Crystals that contain niobium: density of states near the Fermi level, formation energy and mean nearest-neighbour distance

For this exercise, 9 crystals that contain niobium were calculated with PBEsol in VASP 6.6.1, and the table gives their density of states near the Fermi level, formation energy and mean nearest-neighbour distance.

```
crystal,structure,DOS within 0.2 eV of the Fermi level (states/eV per atom),formation energy (eV/atom),mean nearest-neighbour distance (Å)
Ta5Nb,P2/m,1.3,0.0004,2.828
NbRe3,Cmmm,1.0,0.1035,2.678
ZrHfNbSe6,P3m1,0.9,-0.7879,2.745
NbAl2Ni,I4/mmm,0.8,-0.1649,2.646
Nb3VN4,R-3m,0.6,-1.1869,2.143
Zr2Nb2WC5,R-3m,0.3,-0.5595,2.243
HfTaNbC3,Imm2,0.3,-0.8048,2.235
Nb3B2,P4/mbm,0.3,-0.7042,2.218
Ca2NbPbO6,P4/mmm,0.1,-2.2132,2.190
```

If we order the crystals by density of states near the Fermi level, the mean nearest-neighbour distance mostly increases along the list as well. Check Nb3VN4 and Zr2Nb2WC5 for yourself. Nb3VN4 has the higher density of states near the Fermi level (0.6 states/eV per atom, against 0.3 states/eV per atom for Zr2Nb2WC5), yet its mean nearest-neighbour distance (2.143 Å) is smaller than that of Zr2Nb2WC5 (2.243 Å). The density of states near the Fermi level ranges from 0.1 states/eV per atom for Ca2NbPbO6 up to 1.3 states/eV per atom for Ta5Nb.